This table gives calculated values of the lattice parameter a, effective electron mass and minimum direct gap for 6 crystals of space group P4_12_12. All values come from HSE06 calculations run in VASP.

| crystal | a (Å) | electron mass (mₑ) | minimum direct gap (eV) |
|---|---|---|---|
| GeTe2 | 6.67 | 0.541 | 1.759 |
| GeSe2 | 6.25 | 0.561 | 2.500 |
| GeS2 | 5.93 | 0.657 | 3.462 |
| GeO2 | 5.09 | 0.454 | 5.516 |
| SiO2 | 5.07 | 0.553 | 7.422 |
| TeO2 | 4.86 | 0.937 | 4.212 |

Crystals with a larger minimum direct gap tend to have a smaller lattice parameter a. GeO2 and TeO2 go against this tendency. The minimum direct gap is 5.516 eV for GeO2 and 4.212 eV for TeO2, so it is larger for GeO2, but the lattice parameter a of GeO2 is larger: 5.09 Å compared with 4.86 Å. Of all crystals in the table, GeTe2 has the largest lattice parameter a (6.67 Å), and TeO2 has the smallest lattice parameter a (4.86 Å).